### Calculated degree of spin polarisation near the Fermi level, density of states near the Fermi level and net spin moment per atom of crystals that contain zinc

Calculations with r2SCAN in VASP gave the degree of spin polarisation near the Fermi level, density of states near the Fermi level and net spin moment per atom of 11 crystals that contain zinc. The table below shows the results. Unlike the other values, the mean atomic mass follows directly from the formula.

```
crystal             degree of spin polarisation (%)  mean atomic mass (u)  DOS within 0.2 eV of the Fermi level (states/eV per atom)  net moment per atom (μB)
MnZn3 (Cu3Au type)                             44.5                    63                                                        0.5                       0.8
Ba2ZnOsO6 (Fm-3m)                             100.0                    63                                                        0.5                       0.2
Zn2FeSi (Heusler)                              22.6                    54                                                        0.6                       0.5
ZnFe6Si (R-3m)                                 59.6                    54                                                        0.9                       1.8
ZnCo3C (Pm-3m)                                 53.4                    51                                                        0.7                       0.9
Rb2ZnCoCl6 (P-3m1)                            100.0                    51                                                        0.5                       0.3
ZnFe3C (Pm-3m)                                 61.8                    49                                                        0.8                       1.4
VZnCu2S4 (I-4)                                100.0                    46                                                        0.3                       0.1
Zn3Cu2O5 (Imm2)                                89.5                    40                                                        0.3                       0.2
ZnCuO2 (I4_1/amd)                              98.5                    40                                                        0.2                       0.2
ZnCuSi2O6 (R3)                                100.0                    28                                                        0.4                       0.1
```

The mean net spin moment per atom is 1.2 μB for the 3 crystals that contain iron. It is 0.4 μB for the rest. Most crystals with a larger net spin moment per atom also show a higher density of states near the Fermi level. ZnCuO2 goes against this tendency when set beside ZnCuSi2O6. Its net spin moment per atom is larger (0.2 μB against 0.1 μB). Its density of states near the Fermi level is lower (0.2 states/eV per atom against 0.4 states/eV per atom).